Platinum-doped crystals: gap between filled and empty levels and distance to the site's neighbours

In the unnamed code, with rVV10, the gap between filled and empty levels and distance to the site's neighbours were calculated for 8 platinum-doped crystals, and the table reports the results.

| crystal | crystal structure | defect | gap between filled and empty levels (eV) | mean distance to neighbours (Å) |
|---|---|---|---|---|
| Sb2S3 | Pnma | Pt-doped, cell of 40 atoms | 0.000 | 2.3450 |
| SnS2 | P6_3mc | Pt-doped, cell of 24 atoms | 0.840 | 2.4472 |
| MoS2 | P6_3/mmc | Pt-doped, cell of 24 atoms | 0.262 | 2.4788 |
| HfS2 | CdI2 type | Pt-doped, cell of 27 atoms | 1.042 | 2.4792 |
| HgSe | P3_221 | Pt-doped, cell of 24 atoms | 0.131 | 2.5208 |
| InSe | R3m | Pt-doped, cell of 28 atoms | 0.000 | 2.5401 |
| MoSe2 | P6_3/mmc | Pt-doped, cell of 24 atoms | 0.143 | 2.6037 |
| HfSe2 | CdI2 type | Pt-doped, cell of 27 atoms | 0.519 | 2.6187 |

The 4 crystals that contain sulfur have a mean gap between filled and empty levels of 0.536 eV, the others one of 0.198 eV. No clear link between the gap between filled and empty levels and the distance to the site's neighbours appears among these crystals.